For 10 crystals with the zinc-blende structure, we calculated the density and lattice parameter a with PBEsol+D3(BJ), using the unnamed code, and collect the results in the following table. Unlike the other columns, the mean atomic mass does not come from the calculations but simply from the formula.

```
crystal  mean atomic mass (u)  density (g/cm³)  a (Å)
BAs                      42.9              5.4  4.731
CdSe                     95.7              5.8  6.019
GaSb                     95.7              5.8  6.041
AlAs                     51.0              3.8  5.623
CdS                      72.2              5.0  5.771
BN                       12.4              3.6  3.593
GaAs                     72.3              5.5  5.603
ZnSe                     72.2              5.5  5.576
BP                       20.9              3.1  4.488
SiC                      20.0              3.3  4.332
```

At the two ends of the range in lattice parameter a are GaSb, with 6.041 Å, and BN, with 3.593 Å. In most cases, a higher mean atomic mass goes together with a larger lattice parameter a. A comparison of GaAs with CdS runs against this tendency: GaAs has a higher mean atomic mass (72.3 u against 72.2 u), and yet its lattice parameter a, 5.603 Å, is smaller than the 5.771 Å of CdS. Averaged over the 3 crystals that contain boron, the lattice parameter a is 4.271 Å. For the others, the mean is 5.566 Å.